**Crystals that contain aluminium, calculated volume per atom and formation energy**

The volume per atom and formation energy shown here for 18 crystals that contain aluminium are calculated values. VASP was used, with PBEsol as the method.

```
crystal	volume per atom (Å³)	formation energy (eV/atom)
Al2GaInSbAs5 (Cm)	25.1	-0.155
Al4Tl4Sb3AsP4 (P3m1)	26.9	0.024
AlGa3InSbAs4 (Cm)	25.0	-0.245
AlGaIn8As10 (Pm)	27.2	-0.209
AlGaSe3 (R-3c)	21.6	-0.519
Al2Ni5Cu (I4/mmm)	11.0	-0.434
AlSb2P3 (I-4m2)	24.8	0.141
Al2Ga3BN6 (Cm)	10.1	-0.876
ScAl2Ag3O6 (C2/m)	11.8	-2.132
ThAl8Pd4 (I4/mmm)	16.2	-0.711
TiAlN2 (P4/mmm)	8.9	-1.519
Zr4Al3C6 (P6_3/mmc)	12.1	-0.659
AlIn5As3N3 (P3m1)	20.4	0.032
LuY3Al2O9 (P31m)	12.4	-3.345
TiAl2Co2Ni (P-4m2)	14.3	0.119
Al2Mo (CdI2 type)	14.9	-0.136
AlGa5PN5 (Cm)	12.5	-0.578
Al2Ga4SbAs5 (Pm)	23.8	-0.283
```

The formation energy of AlSb2P3, 0.141 eV/atom, is the highest value in the table. At the other end, -3.345 eV/atom is obtained for LuY3Al2O9. When the crystals are compared by formation energy, those with the higher values are mostly found to have a larger volume per atom too. TiAl2Co2Ni and AlGa3InSbAs4 go against this. Although the formation energy of TiAl2Co2Ni (0.119 eV/atom) is higher than that of AlGa3InSbAs4 (-0.245 eV/atom), a smaller volume per atom is obtained for TiAl2Co2Ni: 14.3 Å³ against 25.0 Å³. Another exception is given by Al2Ni5Cu and ThAl8Pd4. The higher formation energy is found for Al2Ni5Cu (-0.434 eV/atom against -0.711 eV/atom), but its volume per atom of 11.0 Å³ is smaller than the 16.2 Å³ of ThAl8Pd4.